Calculated Poisson's ratio and volume per atom for 17 crystals that contain phosphorus follow. Method: r2SCAN, program: VASP.

\begin{tabular}{lrrr}
\hline
crystal & structure & Poisson's ratio & volume per atom (Å³) \\
\hline
FeP2 & Pnnm & 0.156 & 12.6 \\
AlGa2BP2N2 & Pm & 0.237 & 13.5 \\
OsP2 & Pnnm & 0.195 & 14.8 \\
NbP & I4\_1md & 0.266 & 16.1 \\
BeSnP2 & I-42d & 0.217 & 19.9 \\
MgSiP2 & I-42d & 0.293 & 20.8 \\
Ga4SbP3 & P6\_3mc & 0.234 & 22.2 \\
AlInP2 & P3m1 & 0.276 & 23.0 \\
Al3SbP2 & P3m1 & 0.258 & 23.3 \\
SrCd2P2 & P-3m1 & 0.241 & 24.0 \\
In4SbP2N & Pmm2 & 0.296 & 24.7 \\
MgPbP2 & I-42d & 0.300 & 26.4 \\
In2AsP & R3m & 0.285 & 27.1 \\
InP & P4\_2/mnm & 0.333 & 27.1 \\
GaIn2Sb2P & I-4m2 & 0.268 & 29.8 \\
KSnPBr2 & P-6m2 & 0.323 & 32.0 \\
In4Sb3P & P-43m & 0.284 & 32.7 \\
\hline
\end{tabular}

Poisson's ratio is highest for InP, at 0.333, and lowest for FeP2, at 0.156. In most pairs of crystals, the one with the higher Poisson's ratio also has the larger volume per atom.

An exception: MgSiP2 has a higher Poisson's ratio than SrCd2P2 (0.293, 0.241), while its volume per atom of 20.8 Å³ is smaller than the 24.0 Å³ of SrCd2P2. The 6 crystals that contain indium have a mean Poisson's ratio of 0.290. The others average 0.247.